Crystals that contain strontium compared by minimum optical phonon frequency, maximum zone-centre phonon frequency without LO shift and volume per atom

We calculated the minimum optical phonon frequency, maximum zone-centre phonon frequency without LO shift and volume per atom of 11 crystals that contain strontium. The method was PET-OMAD-S, and the runs were done in UPET.

```
crystal,structure,min. optical phonon at Γ (cm⁻¹),"max. phonon at Γ, no LO shift (cm⁻¹)",volume per atom (Å³)
BaSrPI,R3m,55.9,210.6,36.019
SrBi3,Cu3Au type,62.2,117.0,30.915
SrHfSb2Te2,P4mm,52.5,150.9,27.494
Sr3SbN,Pm-3m,77.8,244.6,27.013
SrIF,P4/nmm,54.5,280.8,26.254
Sr2Zr2P3Cl3,Amm2,-50.6,400.0,23.766
SrAl2Ga2,Imm2,25.0,317.5,20.941
SrHf2W2S6,P4/mmm,-78.0,396.9,19.238
Sr6ZrO8,Fm-3m,68.8,549.4,17.041
Sr6TiO8,Fm-3m,71.6,574.0,16.441
SrCaTi2O6,P4/mmm,-127.4,818.5,11.544
```

The volume per atom and the maximum zone-centre phonon frequency without LO shift tend to go opposite ways. A larger volume per atom usually comes with a lower maximum zone-centre phonon frequency without LO shift. There can be exceptions. BaSrPI and SrBi3 break the pattern. The volume per atom of BaSrPI is larger: 36.019 Å³ against 30.915 Å³. But its maximum zone-centre phonon frequency without LO shift is higher: 210.6 cm⁻¹ against 117.0 cm⁻¹. Here is how to read a minus sign in this table. It marks an imaginary phonon frequency. An imaginary frequency means the structure is not stable in this form.